### Data on density of states near the Fermi level and formation energy for crystals of space group Pmma that contain silicon

Using VASP 6.6.1 with PBEsol, we calculated the density of states near the Fermi level and formation energy of 7 crystals of space group Pmma that contain silicon, and the results are collected in the table. Values of mean atomic mass follow from the formula alone.

```
crystal  DOS within 0.2 eV of the Fermi level (states/eV per atom)  formation energy (eV/atom)  mean atomic mass (u)
Si3Sn                                                         0.15                        0.09                    51
Pt2SiGe                                                       0.17                       -0.53                   123
Pd2SiGe                                                       0.24                       -0.50                    78
NbPdSi2                                                       0.43                       -0.52                    64
Ti2SiGe                                                       0.50                       -0.43                    49
HfNi2Si                                                       0.54                       -0.64                    81
Co2SiGe                                                       1.19                       -0.28                    55
```

As a rule, though not always, the entries with a higher formation energy show a lower mean atomic mass. For Si3Sn (formation energy 0.09 eV/atom, mean atomic mass 51 u) and Ti2SiGe (formation energy -0.43 eV/atom, mean atomic mass 49 u), the tendency fails: the higher formation energy belongs to Si3Sn, yet its mean atomic mass is higher.